# Mean nearest-neighbour distance, surface energy and work function of films that contain tantalum

We calculated mean nearest-neighbour distance, surface energy and work function for 18 films that contain tantalum with PBEsol, using Quantum ESPRESSO, and put the results in the table below.

```
crystal         crystal structure    film  mean nearest-neighbour distance (Å)  surface energy (J/m²)  work function (eV)
TaWO4(100)                   Cmmm   3.5 Å                               1.9533                    1.4               6.078
Ta2Co9W(0001)                R-3m  12.3 Å                               2.4508                    3.2               5.049
TaW(010)                     Cmm2   9.2 Å                               2.7216                    3.0               4.890
TaAlRu2(110)              Heusler   4.3 Å                               2.5163                    2.8               4.767
TaP4(101)                  P4/mmm   5.4 Å                               2.2765                    0.8               4.707
TiTaRu2(100)                 Pmma   6.6 Å                               2.6089                    2.6               4.686
TaWMo(010)                   Amm2   4.5 Å                               2.6137                    3.2               4.653
TaGe2(0001)                P6_222   9.0 Å                               2.6019                    2.1               4.407
TaInS2(11-20)               P-6m2   6.6 Å                               2.4983                    1.2               4.321
TaNbN2(10-10)               P-3m1  10.0 Å                               2.1577                    2.3               4.287
Ta3Si4Ge2(001)               C222   6.6 Å                               2.6012                    2.6               4.285
TaNbC2(11-20)                R-3m   6.3 Å                               2.1196                    3.5               4.188
Ta2VN3(10-11)               P-62m   9.6 Å                               1.9595                    2.7               3.911
Ta2Mo5(101)                I4/mmm   9.4 Å                               2.6226                    3.7               3.843
TaCu(11-20)                  R-3m   6.9 Å                               2.5787                    2.2               3.777
HfTa2V2C5(010)               Immm   8.8 Å                               2.0837                    1.6               3.755
TaNbC(11-20)                 P3m1   7.8 Å                               2.1107                    3.5               3.565
Zr4TaC5(110)               I4/mmm   4.6 Å                               2.1954                    1.9               3.139
```

As far as this table goes, work function and mean nearest-neighbour distance look unrelated. If you only looked at work function, you'd call TaNbN2(10-10) (4.287 eV) and Ta3Si4Ge2(001) (4.285 eV) alike. Their mean nearest-neighbour distance of 2.1577 Å and 2.6012 Å says otherwise.

If you split off the 4 crystals that contain tungsten, their average work function is 5.168 eV, compared with 4.117 eV for the others. TaWO4(100) has the largest work function here, 6.078 eV. At the other end is Zr4TaC5(110), with 3.139 eV.